# Maximum zone-centre phonon frequency without LO shift, minimum optical phonon frequency and formation energy for crystals of three elements

Listed below are 8 crystals of three elements. For each, the maximum zone-centre phonon frequency without LO shift, minimum optical phonon frequency and formation energy were calculated with vdW-DF-cx, using SIESTA 5.4.2.

```
crystal     structure  max. phonon at Γ, no LO shift (cm⁻¹)  min. optical phonon at Γ (cm⁻¹)  formation energy (eV/atom)
TaMoTe4            Pm                                252.97                             46.0                     -0.2715
TiPbSb2           R3m                                257.40                             19.0                      0.2312
Zn2NiCu          Pmmm                                261.03                            151.6                     -0.2061
LiCuBi   half-Heusler                                290.69                            131.1                      0.1066
Li2CuP        Heusler                                445.03                             65.4                     -0.2775
TaAgS3            R3c                                460.56                             52.7                     -0.7886
GaCuO2           R-3m                                692.84                            106.7                     -1.4166
TaBiO4           Cmmm                                763.97                           -103.3                     -2.2145
```

The largest value of the formation energy is 0.2312 eV/atom, for TiPbSb2. The smallest is -2.2145 eV/atom, for TaBiO4. The formation energy mostly falls as the maximum zone-centre phonon frequency without LO shift rises. Crystals with a higher maximum zone-centre phonon frequency without LO shift usually show a lower formation energy.

LiCuBi and TaMoTe4 go against this tendency. LiCuBi has the higher maximum zone-centre phonon frequency without LO shift of the two (290.69 cm⁻¹ against 252.97 cm⁻¹). Yet its formation energy is higher (0.1066 eV/atom against -0.2715 eV/atom). Among the crystals, 3 contain tantalum. Their mean formation energy is -1.0915 eV/atom, against -0.3125 eV/atom for the rest.

Negative entries in the phonon table denote imaginary frequencies. An imaginary frequency shows that the structure is not stable in this form.